## Distance to the site's neighbours and maximum gap near the Fermi level of point defects in crystals that contain oxygen

The table listed the distance to the site's neighbours and maximum gap near the Fermi level of 21 point defects in crystals that contain oxygen, calculated with LDA in GPAW 26.7.0.

```
crystal,crystal structure,defect,mean distance to neighbours (Å),max. gap near the Fermi level (eV)
BaTiO3,Amm2,"25% Ni, +1% biaxial strain in the (001) plane",1.942,0.820
AlBO3,R-3c,16.7% P,1.819,1.163
Na2SiO3,Cmc2_1,"Cl-doped, cell of 36 atoms",2.266,3.558
TaNbO5,P2/m,5% N,1.947,1.563
MgZnGe2O6,R3,"In-doped, cell of 40 atoms",2.099,2.842
Ta2O5,Cmmm,5% N,1.917,1.282
TiO2,Pnma,25% Sb,2.003,2.449
MgZn2O3,Cmc2_1,"La-doped, cell of 36 atoms",2.254,1.705
Mg3Zn2CdO6,P3m1,16.7% N,2.092,0.495
In2O3,R-3c,"Sn-doped, cell of 40 atoms",2.091,1.143
GeO2,P3_221,11.1% Al,1.751,3.250
AlInCu2O4,P2/m,12.5% As,2.454,0.273
HfTi3O8,C222,"V-doped, cell of 36 atoms",1.909,2.082
Zn5CdO6,P3m1,20% Mg,1.952,0.446
BaSrO2,R-3m,"Y-doped, cell of 28 atoms",2.327,2.278
Al2O3,R-3c,16.7% Br,2.680,2.474
CsAlO2,Fd-3m,"N-doped, cell of 32 atoms",1.821,3.595
SiO2,P4_12_12,12.5% F,2.092,2.906
KNbO3,Pm,"W-doped, +2.25% biaxial strain in the (001) plane, cell of 30 atoms",1.941,1.517
ZrO2,Ccce,"25% F, +1.5% biaxial strain in the (110) plane",2.230,3.680
BaZrO3,cubic perovskite,25% Nb,2.005,2.875
```

The largest distance to the site's neighbours was calculated for Al2O3 with 16.7% Br, at 2.680 Å, and the smallest distance to the site's neighbours for GeO2 with 11.1% Al, at 1.751 Å. The distance to the site's neighbours and the maximum gap near the Fermi level showed no evident connection among these crystals. For AlBO3 with 16.7% P the distance to the site's neighbours came to 1.819 Å and for N-doped CsAlO2 to 1.821 Å, almost the same, yet the maximum gap near the Fermi level was 1.163 eV for AlBO3 with 16.7% P and 3.595 eV for N-doped CsAlO2.